### Crystals that contain nitrogen, Poisson's ratio, volume per atom and Debye temperature

Below are the Poisson's ratio, volume per atom and Debye temperature of 10 crystals that contain nitrogen. All values were calculated with MACE-MPA-0, using MACE.

| crystal | Poisson's ratio | volume per atom (Å³) | elastic Debye temperature (K) |
|---|---|---|---|
| Hf2TiC2N (I4mm) | 0.22 | 11.54 | 621 |
| TaMo2N3 (R32) | 0.32 | 10.27 | 590 |
| TiSi2GeN4O2 (P1) | 0.24 | 13.49 | 547 |
| LuY2N3 (Immm) | 0.19 | 14.38 | 544 |
| ZrHf3N4 (Pm-3m) | 0.30 | 11.79 | 473 |
| ZrHfSiN4 (I2_12_12_1) | 0.30 | 12.65 | 469 |
| YIn4N5 (C2/m) | 0.27 | 13.40 | 464 |
| Mo2N (P-31m) | 0.37 | 12.40 | 435 |
| In3AsPN (Pm) | 0.33 | 23.27 | 258 |
| AlInSbN (P3m1) | 0.34 | 22.25 | 239 |

The Poisson's ratio ranges from 0.19 for LuY2N3 to 0.37 for Mo2N. The Debye temperature tends to fall as the Poisson's ratio rises. Compare TaMo2N3 with YIn4N5: the Poisson's ratio is 0.32 and 0.27, so TaMo2N3 has the higher Poisson's ratio. The Debye temperature of TaMo2N3 (590 K) is nevertheless higher than that of YIn4N5 (464 K).